This table collects the calculated distance to the site's neighbours and change in volume per atom of 11 niobium-doped crystals that contain oxygen. VASP 6.6.1 serves for all calculations, which use LDA.

| crystal | crystal structure | defect | mean distance to neighbours (Å) | change in volume (%) |
|---|---|---|---|---|
| HfTiMn2O6 | R3 | Nb-doped, cell of 40 atoms | 2.029 | -0.793 |
| LaYTa2O8 | P2 | Nb-doped, cell of 24 atoms | 2.013 | -0.200 |
| ZrGeO4 | I-4m2 | Nb-doped, cell of 30 atoms | 2.002 | -0.384 |
| HfTiO4 | P-42_1m | Nb-doped, cell of 24 atoms | 1.988 | 1.809 |
| Ta2O5 | Cmmm | Nb-doped, cell of 28 atoms | 1.981 | -0.086 |
| BaTiO3 | cubic perovskite | Nb-doped, cell of 40 atoms | 1.980 | 1.111 |
| VO2 | P4_2/mnm | Nb-doped, cell of 24 atoms | 1.971 | 2.729 |
| SiO2 | P4_2/mnm | Nb-doped, cell of 24 atoms | 1.966 | 6.525 |
| TiSiO4 | Cmmm | Nb-doped, cell of 24 atoms | 1.965 | 1.736 |
| WMoO6 | P4mm | Nb-doped, cell of 32 atoms | 1.964 | 0.962 |
| Fe2SiO4 | spinel | Nb-doped, cell of 28 atoms | 1.869 | 3.379 |

Nb-doped SiO2 has the largest change in volume per atom in the table (6.525 %), and Nb-doped HfTiMn2O6 has the smallest change in volume per atom (-0.793 %). The change in volume per atom and the distance to the site's neighbours run in opposite directions: where the change in volume per atom is larger, the distance to the site's neighbours is usually smaller. Compared with Nb-doped WMoO6, Nb-doped HfTiO4 has a larger change in volume per atom (1.809 % against 0.962 %), yet a larger distance to the site's neighbours (1.988 Å against 1.964 Å), contrary to the trend. We split the table into the 3 crystals that contain silicon and the others. Their mean change in volume per atom is 3.880 % and 0.643 %, respectively.